Listed below are 10 point defects in crystals that contain tin with their maximum shift of a host atom, outward shift of the neighbours and defect formation energy. These are calculated values, obtained with PBEsol in VASP.

```
crystal    crystal structure                                                                  defect  max. shift of a host atom (Å)  mean outward shift of neighbours (Å)  defect formation energy (eV)
SiSn                     R3m                              Sn vacancy (site 5 of 5), cell of 29 atoms                          2.588                                 −0.80                          0.10
TiSnPb2O6               Amm2                               O vacancy (site 2 of 5), cell of 29 atoms                          0.642                                 −0.24                          3.14
Si3GeSnC3               P3m1  Ge vacancy, −1.5% biaxial strain in the (0001) plane, cell of 31 atoms                          0.459                                 −0.40                         −2.30
Si3Ge3SnC               P3m1                              Ge vacancy (site 2 of 3), cell of 31 atoms                          0.412                                 −0.29                          2.70
YAuSn                 P6_3mc                                            Sn vacancy, cell of 35 atoms                          0.407                                 −0.12                          2.99
GeSn3O8                 Pmmm                               O vacancy (site 3 of 4), cell of 23 atoms                          0.317                                 −0.06                          4.11
Si2GeSnO8                 Pm                              Si vacancy (site 2 of 2), cell of 47 atoms                          0.286                                  0.19                         13.86
Na4SnO3                   Cc                               O vacancy (site 2 of 3), cell of 31 atoms                          0.206                                  0.09                          4.34
Pt2Sn3              P6_3/mmc                                            Pt vacancy, cell of 29 atoms                          0.195                                 −0.08                          0.38
SnPb2S3                P-3m1                       Sn-on-S antisite (next to 6 Pb), cell of 24 atoms                          0.111                                  0.04                          2.77
```

The maximum shift of a host atom ranges from 0.111 Å for the Sn-on-S antisite in SnPb2S3 to 2.588 Å for the Sn vacancy in SiSn. Crystals with a larger outward shift of the neighbours tend, on the whole, to have a smaller maximum shift of a host atom. For the Si vacancy in Si2GeSnO8 and the Pt vacancy in Pt2Sn3 the tendency is reversed. The outward shift of the neighbours is 0.19 Å for the Si vacancy in Si2GeSnO8 and −0.08 Å for the Pt vacancy in Pt2Sn3, while the maximum shift of a host atom is 0.286 Å and 0.195 Å, so that the maximum shift of a host atom of the Si vacancy in Si2GeSnO8 is larger despite its larger outward shift of the neighbours. Averaged over the 4 crystals that contain silicon, the maximum shift of a host atom is 0.936 Å. For the remaining crystals it is 0.313 Å.

The defect energies are for neutral defects, with atoms exchanged with the pure elements.